**Computed mean nearest-neighbour distance, electron affinity, minimum direct gap and ionisation energy for films that contain carbon**

This table covers 6 films that contain carbon. For each crystal it gives the mean nearest-neighbour distance, electron affinity, minimum direct gap and ionisation energy. The values come from calculations with r2SCAN+D3(BJ)-ATM in the unnamed code.

| crystal | crystal structure | film | mean nearest-neighbour distance (Å) | electron affinity (eV) | minimum direct gap (eV) | ionisation energy (eV) |
|---|---|---|---|---|---|---|
| Hf2CN4(10-11) | P-3m1 | 8.5 Å | 1.705 | 2.6 | 3.28 | 5.8 |
| KCaCO3F(11-20) | P-6m2 | 12.9 Å | 1.760 | 1.3 | 4.70 | 6.0 |
| CsCSN(100) | Pnma | 12.3 Å | 1.786 | 0.9 | 4.91 | 5.8 |
| KSrCO3F(11-20) | P-6m2 | 5.2 Å | 1.821 | 1.3 | 4.25 | 5.5 |
| Na5LiC6(010) | Imm2 | 18.2 Å | 1.876 | 1.3 | 3.61 | 4.9 |
| Si2GeSnC2(11-20) | P3m1 | 7.1 Å | 1.964 | 4.2 | 0.32 | 4.6 |

The largest mean nearest-neighbour distance in the table belongs to Si2GeSnC2(11-20), at 1.964 Å. The smallest belongs to Hf2CN4(10-11), at 1.705 Å. Crystals with a larger mean nearest-neighbour distance mostly have a lower ionisation energy. Not every pair follows the trend. For KCaCO3F(11-20), the mean nearest-neighbour distance is 1.760 Å and the ionisation energy is 6.0 eV. For Hf2CN4(10-11), they are 1.705 Å and 5.8 eV. So KCaCO3F(11-20) has the larger mean nearest-neighbour distance but the higher ionisation energy.